Calculations with r2SCAN+rVV10 in VASP 6.6.1 supplied the densities of states near the Fermi level for the 8 crystals that contain tungsten listed here. The atomic positions and cell shapes come from a prior relaxation at the r2SCAN+D3(BJ) level. No calculation was needed for the mean atomic mass, which is fixed by the composition of each crystal.

```
crystal,DOS within 0.2 eV of the Fermi level (states/eV per atom),mean atomic mass (u)
WSnS4 (Cm),0.3,71.80
WP2 (I4/mmm),0.5,81.93
W2N3 (P6_3/mmc),0.4,81.94
TaWSe2S2 (P-6m2),0.4,97.81
WGe2 (I4/mmm),0.2,109.70
WAs2 (I4/mmm),0.7,111.23
TaWTe2S2 (Cm),0.6,114.02
HfWTe2Se2 (P-6m2),0.3,129.25
```

Within this set, density of states near the Fermi level and mean atomic mass vary without an evident link. The spread in density of states near the Fermi level is bounded by WGe2, at 0.2 states/eV per atom, and WAs2, at 0.7 states/eV per atom.